The table gives outward shift of the neighbours, maximum shift of a host atom and defect formation energy for 6 point defects in crystals that contain antimony, calculated with WC in SIESTA.

| crystal | crystal structure | defect | mean outward shift of neighbours (Å) | max. shift of a host atom (Å) | defect formation energy (eV) |
|---|---|---|---|---|---|
| Sr2SbCl | P3m1 | Sr vacancy (6-fold site), cell of 35 atoms | 0.573 | 1.2 | 4.3 |
| Sb2Se3 | – | Se vacancy (site 2 of 3), sheet, cell of 29 atoms | -0.120 | 0.2 | 1.4 |
| BiSb3Te3S3 | – | S-on-Te antisite (site 1 of 3), sheet, cell of 20 atoms | -0.040 | 0.1 | -0.2 |
| Bi3Sb5 | R3m | Sb-on-Bi antisite, cell of 32 atoms | -0.067 | 0.1 | 0.0 |
| Li3Sb | P6_3/mmc | Li-on-Sb antisite, cell of 24 atoms | 0.063 | 0.1 | 4.8 |
| In4SbAs2P | R3m | P-on-Sb antisite, cell of 32 atoms | -0.176 | 0.2 | -0.4 |

At the top of the range in outward shift of the neighbours stands the Sr vacancy in Sr2SbCl, with 0.573 Å. At the bottom stands the P-on-Sb antisite in In4SbAs2P, with -0.176 Å. A higher defect formation energy tends to go with a larger outward shift of the neighbours, though not in every case. The Se vacancy in Sb2Se3 goes against this. Its defect formation energy is higher than that of the S-on-Te antisite in BiSb3Te3S3 (1.4 eV against -0.2 eV), yet its outward shift of the neighbours is smaller (-0.120 Å against -0.040 Å).

Defect energies here are for neutral defects, with atoms exchanged with the pure elements.